Mean nearest-neighbour distance and density of states near the Fermi level of films that contain nitrogen

For 10 films that contain nitrogen, the mean nearest-neighbour distance and density of states near the Fermi level were calculated with PBEsol using VASP, and the results are collected below.

\begin{tabular}{lrrrr}
\hline
crystal & crystal structure & film & mean nearest-neighbour distance (Å) & DOS within 0.2 eV of the Fermi level (states/eV per atom) \\
\hline
RuMoN2(11-20) & P6\_3/mmc & 4.3 Å & 2.025 & 0.79 \\
Ga2In3N5(110) & – & 8 Å, Ga at the surface & 2.154 & 0.27 \\
WMoN2(11-20) & P3m1 & 8.7 Å & 1.981 & 0.55 \\
Re2N(10-10) & P6\_3/mmc & 9.8 Å & 2.126 & 0.54 \\
BaN2(010) & C2/c & 4.4 Å & 1.708 & 0.55 \\
Ta2NbN3(010) & Amm2 & 8.8 Å & 2.143 & 0.51 \\
ZrTiN2(11-20) & P-6m2 & 6.1 Å & 2.035 & 0.58 \\
Al2In3N5(110) & – & 8 Å, Al at the surface & 2.109 & 0.24 \\
HfTa2N3(10-10) & – & 8 Å, Hf at the surface & 2.158 & 0.35 \\
Zr2Hf2C3N(11-20) & R-3m & 4.9 Å & 2.234 & 0.47 \\
\hline
\end{tabular}

A larger mean nearest-neighbour distance tends to come with a lower density of states near the Fermi level in this table. Zr2Hf2C3N(11-20) and Al2In3N5(110) go against this: Zr2Hf2C3N(11-20) has a mean nearest-neighbour distance of 2.234 Å and Al2In3N5(110) one of 2.109 Å, but the density of states near the Fermi level is 0.47 states/eV per atom for Zr2Hf2C3N(11-20) and 0.24 states/eV per atom for Al2In3N5(110), so that of Zr2Hf2C3N(11-20) is higher. The highest density of states near the Fermi level belongs to RuMoN2(11-20), and the lowest to Al2In3N5(110).